For 10 crystals with the cubic perovskite structure we calculated the density, mean nearest-neighbour distance and band gap with vdW-DF-C09 in SIESTA 5.4.2. The values are set out in the following table. Mean atomic mass is included for reference. It is set by the formula and is not a calculated quantity.

```
crystal  density (g/cm³)  mean nearest-neighbour distance (Å)  mean atomic mass (u)  band gap (eV)
CsPbBr3              4.9                                3.152                   116           1.38
CsPbCl3              4.2                                3.040                    89           1.90
RbCdCl3              3.6                                2.808                    61           1.76
BaSnO3               7.1                                2.248                    61           0.32
SrHfO3               7.5                                2.223                    63           3.67
BaMoO3               7.2                                2.180                    56           0.00
NaNbO3               4.4                                2.143                    33           1.50
NaTaO3               6.8                                2.140                    50           2.17
SrIrO3               8.9                                2.136                    66           0.00
LiNbO3               4.0                                2.133                    30           1.54
```

The largest mean nearest-neighbour distance belongs to CsPbBr3 (3.152 Å) and the smallest to LiNbO3 (2.133 Å). On the whole, crystals with a larger mean nearest-neighbour distance also have a higher mean atomic mass. BaMoO3 and SrIrO3 are an exception: the mean nearest-neighbour distance of BaMoO3 is larger (2.180 Å against 2.136 Å), but its mean atomic mass of 56 u is lower than that of SrIrO3 (66 u). The mean nearest-neighbour distance hardly differs between SrIrO3 and LiNbO3 (2.136 Å, 2.133 Å), whereas the mean atomic mass does (66 u, 30 u).